Calculated elastic constant C33, maximum zone-centre phonon frequency without LO shift and elastic constant C12 for crystals of space group P-6m2

Calculated quantities: elastic constant C33, maximum zone-centre phonon frequency without LO shift and elastic constant C12. Set: 9 crystals of space group P-6m2. Method: PET-MAD-S 1.6. Program: UPET 0.3.1.

<table>
<tr><th>crystal</th><th>C33 (GPa)</th><th>max. phonon at Γ, no LO shift (cm⁻¹)</th><th>C12 (GPa)</th></tr>
<tr><td>Ta2WCN2</td><td>647.02</td><td>737.9</td><td>169.7</td></tr>
<tr><td>TiAl2Rh</td><td>233.77</td><td>350.0</td><td>82.9</td></tr>
<tr><td>Ti4ZnGeC2</td><td>227.42</td><td>638.0</td><td>79.5</td></tr>
<tr><td>InPd4Ge</td><td>214.60</td><td>231.2</td><td>184.8</td></tr>
<tr><td>SnPbP2</td><td>118.78</td><td>257.7</td><td>74.1</td></tr>
<tr><td>Ba2Cu2CS</td><td>116.97</td><td>301.0</td><td>74.5</td></tr>
<tr><td>InTl3C3</td><td>116.19</td><td>569.2</td><td>55.6</td></tr>
<tr><td>Ge2Pb</td><td>92.56</td><td>249.9</td><td>35.2</td></tr>
<tr><td>Na2Be2SbAs</td><td>42.78</td><td>604.3</td><td>33.1</td></tr>
</table>

Of all entries, InPd4Ge has the highest elastic constant C12, 184.8 GPa, and Na2Be2SbAs the lowest, 33.1 GPa. In general, where the elastic constant C12 is higher, the elastic constant C33 is higher too. Compare InPd4Ge (elastic constant C12 184.8 GPa, elastic constant C33 214.60 GPa) with TiAl2Rh (elastic constant C12 82.9 GPa, elastic constant C33 233.77 GPa). Here the crystal with the higher elastic constant C12 has the lower elastic constant C33.